The density and volume per atom of crystals that contain oxygen

Using LDA in ABINIT, we calculated the density and volume per atom of 15 crystals that contain oxygen, and the results are collected in the table below. The mean atomic mass is given by the formula of each crystal, not by the calculations.

```
crystal          density (g/cm³)  volume per atom (Å³)  mean atomic mass (u)
BiO (R3m)                   9.21                 20.28                112.49
PbO (P4/nmm)                9.66                 19.18                111.60
BiClO (P4/nmm)              8.14                 17.70                 86.81
SmO (rock salt)             9.45                 14.62                 83.18
HfO2 (P2_12_12)            11.27                 10.34                 70.16
HfO2 (Pca2_1)              11.09                 10.51                 70.16
HfO2 (P4_2/nmc)            11.10                 10.50                 70.16
PbZrO3 (Amm2)               8.17                 14.08                 69.28
Ca3PbO (Pm-3m)              5.41                 21.08                 68.69
CdO (rock salt)             8.55                 12.47                 64.20
Ga2O3 (C2/m)                6.08                 10.24                 37.49
MgZnO2 (P3m1)               4.43                 11.40                 30.42
NaTiO2 (R-3m)               4.25                 10.05                 25.71
Al2O3 (R-3)                 3.88                  8.73                 20.39
CO2 (I-42d)                 3.31                  7.36                 14.67
```

- Of all the crystals here, Ca3PbO has the largest volume per atom, at 21.08 Å³, and CO2 the smallest volume per atom, at 7.36 Å³.
- On the whole, crystals with a higher mean atomic mass also have a larger volume per atom, though the rule is not strict.
- One pair that breaks the pattern is SmO and Ca3PbO. Although SmO has a higher mean atomic mass (83.18 u, compared with 68.69 u for Ca3PbO), its volume per atom is smaller (14.62 Å³, compared with 21.08 Å³).
- Among the 3 crystals that contain lead, the mean volume per atom comes to 18.11 Å³, whereas the other crystals average 12.02 Å³.